Table of Debye temperature, bulk modulus, maximum atomic spin moment and Young's modulus for crystals of space group P4/mmm

For 6 crystals of space group P4/mmm, the Debye temperature, bulk modulus, maximum atomic spin moment and Young's modulus were calculated with PBEsol using VASP 6.6.1, and the results are collected below.

```
crystal	elastic Debye temperature (K)	bulk modulus (GPa)	max. spin moment of an atom (μB)	Young's modulus (GPa)
Ga2CoIr	316.66	217	0.369	169
CdCoO2	339.64	167	2.590	107
Co2NiAg	417.92	190	1.726	213
Ti3Co	426.81	144	0.306	150
V2MnCo	508.02	235	1.090	243
ZrCrN2	722.17	245	2.674	384
```

ZrCrN2 has the highest Young's modulus (384 GPa) and CdCoO2 the lowest Young's modulus (107 GPa). The bulk modulus is usually higher where the Young's modulus is higher. Compared with Ga2CoIr, Co2NiAg has a higher Young's modulus (213 GPa versus 169 GPa) and yet a lower bulk modulus (190 GPa versus 217 GPa).